The mean nearest-neighbour distance, band gap, density and formation energy shown here for 14 crystals that contain bromine were not measured but calculated, with PBE as implemented in VASP.

| crystal | structure | mean nearest-neighbour distance (Å) | band gap (eV) | density (g/cm³) | formation energy (eV/atom) |
|---|---|---|---|---|---|
| CsSrBrCl2 | P4/mmm | 3.128 | 4.63 | 3.12 | −2.25 |
| Cs3BiSbBr9 | P3m1 | 3.063 | 2.32 | 4.14 | −1.33 |
| K2ReBr3Cl3 | R3m | 2.705 | 1.01 | 3.61 | −1.18 |
| CsPbBrCl2 | P4/mmm | 3.129 | 1.87 | 4.13 | −1.50 |
| Cu2BrF | Pmmn | 2.332 | 0.00 | 5.99 | −0.48 |
| Cs3Sb2Br9 | P-3m1 | 3.044 | 2.00 | 3.96 | −1.30 |
| K2Zn3P2Br2 | Ima2 | 2.613 | 2.16 | 3.19 | −0.74 |
| PBrF4 | P4/nmm | 1.802 | 2.12 | 2.67 | −1.89 |
| Cs4NbInBr12 | R-3m | 2.865 | 0.58 | 3.89 | −1.43 |
| Cs2SnI4Br2 | I4/mmm | 3.110 | 0.42 | 4.23 | −1.15 |
| Ag3BrCl2 | P-6m2 | 2.831 | 0.72 | 5.63 | −0.40 |
| Li6Br3N | Fm-3m | 2.233 | 2.22 | 2.68 | −1.10 |
| Cs4RbBr2Cl3 | P4/mmm | 3.653 | 4.37 | 3.83 | −1.89 |
| NaInBr4 | R-3m | 2.822 | 0.63 | 4.15 | −0.96 |

The band gap and the density tended to move in opposite directions: where the band gap was larger, the density was usually lower. This did not hold for Cs3BiSbBr9 and K2ReBr3Cl3. The band gap of Cs3BiSbBr9, 2.32 eV, exceeded that of K2ReBr3Cl3, 1.01 eV, but the density of Cs3BiSbBr9 was higher, at 4.14 g/cm³ against 3.61 g/cm³. Of the crystals in the table, Cu2BrF had the highest density, at 5.99 g/cm³, and PBrF4 the lowest, at 2.67 g/cm³.

The calculations themselves did not show that all the crystals were attainable, and some were known only as theoretical structures.